Below you will find 10 crystals that contain zinc. Their minimum direct gaps were calculated with PBE0, and VASP 6.6.1 was the program used. For the geometry, the structures were taken as relaxed earlier with PBE. The column with the mean atomic mass is worked out from the formula and is not an output of the calculations.

```
crystal             mean atomic mass (u)  minimum direct gap (eV)
HgZnTe2 (P3m1)                       130                    1.270
ZnHgSe2 (R3m)                        106                    1.282
ZnTe (wurtzite)                       96                    2.671
ZnSe (zinc blende)                    72                    2.977
MgZn3TeSe2S (Pm)                      67                    2.314
Zn4CdS5 (R3m)                         53                    3.294
MgZnIn4O8 (F-43m)                     48                    3.723
ZnGeN2 (P2_1/c)                       42                    3.456
ZnO (zinc blende)                     41                    2.981
LiNbZnO4 (P4_322)                     33                    6.547
```

Among these crystals, LiNbZnO4 has the largest minimum direct gap (6.547 eV). The smallest value, 1.270 eV, is found for HgZnTe2. As a general pattern, the minimum direct gap tends to be smaller where the mean atomic mass is higher. Some crystals may not follow it. Looking closely, MgZnIn4O8 and ZnO do not fit the pattern. The mean atomic mass is 48 u for MgZnIn4O8 and 41 u for ZnO, while the minimum direct gap is 3.723 eV for MgZnIn4O8 and 2.981 eV for ZnO, so the minimum direct gap of MgZnIn4O8 is larger. The 3 crystals that contain oxygen have a mean minimum direct gap of 4.417 eV. For the others, the mean is 2.466 eV.